# Table of maximum zone-centre phonon frequency without LO shift, bulk modulus, mean nearest-neighbour distance and minimum optical phonon frequency for crystals that contain tin

The table holds calculated maximum zone-centre phonon frequency without LO shift, bulk modulus, mean nearest-neighbour distance and minimum optical phonon frequency. It covers 13 crystals that contain tin. The method is PBE, and the program is the unnamed code.

| crystal | structure | max. phonon at Γ, no LO shift (cm⁻¹) | bulk modulus (GPa) | mean nearest-neighbour distance (Å) | min. optical phonon at Γ (cm⁻¹) |
|---|---|---|---|---|---|
| YScSn | I4/mmm | 221.2 | 63.80 | 3.11 | 75 |
| Si2GeSnC2 | P3m1 | 758.1 | 107.11 | 2.00 | 74 |
| GeSn2N4 | I-42d | 743.6 | 85.24 | 1.93 | 84 |
| Si5GeSn2 | Cm | 429.3 | 65.92 | 2.47 | 65 |
| SrSn2PbO6 | P4/mmm | 703.2 | 144.09 | 2.22 | -88 |
| Si2SnC5 | P3m1 | 966.5 | 177.04 | 1.75 | 87 |
| AlNi6Sn2 | P-62m | 361.0 | 141.68 | 2.46 | 68 |
| Y2CoSn8 | P4/mmm | 157.0 | 62.54 | 3.05 | 34 |
| CuSnPF | P4/mmm | 365.7 | 66.31 | 2.26 | -44 |
| MgSi2SnO7 | C2 | 1109.3 | 147.64 | 1.72 | 99 |
| SiGe2SnO8 | P2/m | 813.7 | 208.59 | 1.88 | 141 |
| MgSnO3 | R-3 | 597.3 | 140.38 | 2.06 | 148 |
| MgSnN2 | R3m | 646.5 | 113.18 | 2.07 | 123 |

The mean nearest-neighbour distances mostly run against the bulk moduli. A crystal with a higher bulk modulus usually has a smaller mean nearest-neighbour distance. SrSn2PbO6 and GeSn2N4 are one exception to this. The bulk modulus of SrSn2PbO6 is higher (144.09 GPa against 85.24 GPa). Its mean nearest-neighbour distance is larger (2.22 Å against 1.93 Å). In the phonon table, imaginary frequencies are listed with a minus sign. Any entry of this kind means the structure is not stable in this form.